Listed are 17 crystals of three elements and their density and volume per atom. The calculations used PBE and were carried out in VASP 6.6.1. The mean atomic mass is given for reference. It is derived from the formula, not computed.

```
crystal           density (g/cm³)  mean atomic mass (u)  volume per atom (Å³)
SiCN (Cmcm)                 3.468                 18.03                  8.64
ScAlN2 (Pmmm)               2.412                 24.99                 17.20
Na5ZrO2 (P-4m2)             2.041                 29.77                 24.22
Be3AgS4 (I-43m)             3.716                 32.89                 14.70
LiZrN (P4/mmm)              4.525                 37.39                 13.72
KNbAl4 (F-43m)              3.478                 39.99                 19.09
BeRhS3 (P6/mmm)             3.550                 41.62                 19.47
Ti2WSi4 (I4/mmm)            6.580                 55.99                 14.13
MgCd2S3 (I-4m2)             3.800                 57.55                 25.15
Cu5SnO2 (P4/mmm)            6.534                 58.55                 14.88
PbTiO3 (P4mm)               7.179                 60.61                 14.02
Ga3AlAs4 (Pmm2)             4.691                 66.98                 23.71
Mg3PbAs (Pm-3m)             4.530                 71.01                 26.03
LaAgS2 (R-3m)               5.527                 77.72                 23.35
LuY3O2 (P6/mmm)             3.543                 78.95                 37.00
Sr2TlO2 (I4/mmm)            4.611                 82.32                 29.65
InReSe4 (F-43m)             7.394                102.82                 23.09
```

Crystals with a higher mean atomic mass tend to have a higher density as well. Compare LuY3O2 with Ti2WSi4. With 78.95 u against 55.99 u, LuY3O2 has the higher mean atomic mass. Its density, however, is lower, at 3.543 g/cm³ against 6.580 g/cm³. The volume per atom explains the difference. For LuY3O2 it is 37.00 Å³, for Ti2WSi4 it is 14.13 Å³. That is enough to make LuY3O2 the less dense crystal, even with its heavier atoms. The mean atomic mass of MgCd2S3 is 57.55 u, close to the 58.55 u of Cu5SnO2. The density, however, is 3.800 g/cm³ for MgCd2S3 and 6.534 g/cm³ for Cu5SnO2.